# Crystals of space group P2/m and their minimum optical phonon frequency and Young's modulus

We calculated minimum optical phonon frequency and Young's modulus for 20 crystals of space group P2/m with PET-OMat-S, using UPET, and put the results in the table below.

```
crystal       min. optical phonon at Γ (cm⁻¹)  Young's modulus (GPa)
ZrNbMo2N4                              -182.6                 437.40
W3MoSi8                                 137.9                 380.64
Hf3Ti5N8                                 92.5                 367.75
ReWMoO9                                -117.8                 261.40
NbV3O8                                 -106.8                 239.29
Co3Ni4Pd                                133.3                 228.10
Mn3Co2Ni4Pt3                             53.2                 218.10
CoPd2Pt                                  57.5                 184.40
YScGa2N4                                 65.1                 151.69
Fe3Cu4Pd3Pt2                             66.5                 147.32
Cu2AgIr                                  68.0                 143.68
TiNi2RuSi8                              -79.2                 143.60
TiTaRu2                                  53.8                 128.01
Mn6Ni5Pt                                 78.3                 124.62
CrCoSb4                                  77.3                 108.36
Ni4HCl                                   52.4                  81.62
Al3CuAg                                  53.9                  81.42
LaVMo2                                   68.2                  80.00
Sn6TeSe2S3                              -93.1                  57.53
Au3PdSn4                                 29.9                  43.54
```

Of all the crystals listed, W3MoSi8 comes out with the highest minimum optical phonon frequency, 137.9 cm⁻¹, while ZrNbMo2N4 has the lowest, -182.6 cm⁻¹. Sorting by Young's modulus doesn't put minimum optical phonon frequency in any recognisable order here. If you only looked at Young's modulus, you'd call Cu2AgIr (143.68 GPa) and TiNi2RuSi8 (143.60 GPa) alike. Their minimum optical phonon frequency of 68.0 cm⁻¹ and -79.2 cm⁻¹ says otherwise. Keep in mind what a negative entry means here. It is an imaginary phonon frequency, and it signals that the crystal is not stable in the form we computed.